# Table of formation energy and mean nearest-neighbour distance for crystals that contain tantalum

This table gives formation energy and mean nearest-neighbour distance for 8 crystals that contain tantalum. They were computed in VASP 6.6.1 at the PBE level. The column of mean atomic mass is derived from the formula alone and involves no calculation.

\begin{tabular}{lrrrr}
\hline
crystal & structure & formation energy (eV/atom) & mean atomic mass (u) & mean nearest-neighbour distance (Å) \\
\hline
TaSi5C6 & R3 & -0.04 & 32.79 & 1.9033 \\
Ta2NbP3 & Pmc2\_1 & -0.51 & 91.29 & 2.4888 \\
Ta2Se5 & I4/mmm & -0.27 & 108.11 & 2.4526 \\
TaNbVN3 & P-6m2 & -1.12 & 61.14 & 2.1693 \\
HfTa3O8 & P4/mmm & -2.58 & 70.78 & 2.1589 \\
TiTa5Ru6 & P2/m & -0.42 & 129.92 & 2.6553 \\
ZrTa2Co8Ir & Cm & -0.26 & 93.07 & 2.5629 \\
Ta8Co3Ni & P422 & -0.25 & 140.26 & 2.5636 \\
\hline
\end{tabular}

The highest formation energy in the table belongs to TaSi5C6, at −0.04 eV/atom, and the lowest to HfTa3O8, at −2.58 eV/atom. Here the mean atomic mass shows no consistent relation to the formation energy.